The table below lists the band gaps of 8 crystals that contain phosphorus, which we calculate with PBE0@PBE in GPAW 26.7.0. The crystal structures come from an earlier relaxation with PBEsol. The mean atomic mass in the table is not a result of the calculations but follows from the formula.

| crystal | structure | band gap (eV) | mean atomic mass (u) |
|---|---|---|---|
| In3AsP2 | P3m1 | 1.54 | 80.2 |
| Sn2P2IBr | Cm | 1.55 | 84.4 |
| Al6Sb3AsP2 | Cm | 1.76 | 55.3 |
| AlIn4As3P2 | C2 | 1.80 | 77.3 |
| Ga2AsP | P3m1 | 2.29 | 61.3 |
| K4ZnP2 | R-3m | 2.35 | 40.5 |
| Al2AsP | F-43m | 2.74 | 40.0 |
| LiHgPO4 | Pnma | 4.08 | 43.2 |

The band gap is largest for LiHgPO4, at 4.08 eV, and smallest for In3AsP2, at 1.54 eV. Crystals with a larger band gap tend to have a lower mean atomic mass, though the relation is not strict. An exception is Sn2P2IBr: its band gap of 1.55 eV is larger than that of In3AsP2 (1.54 eV), while its mean atomic mass of 84.4 u is higher than that of In3AsP2 (80.2 u).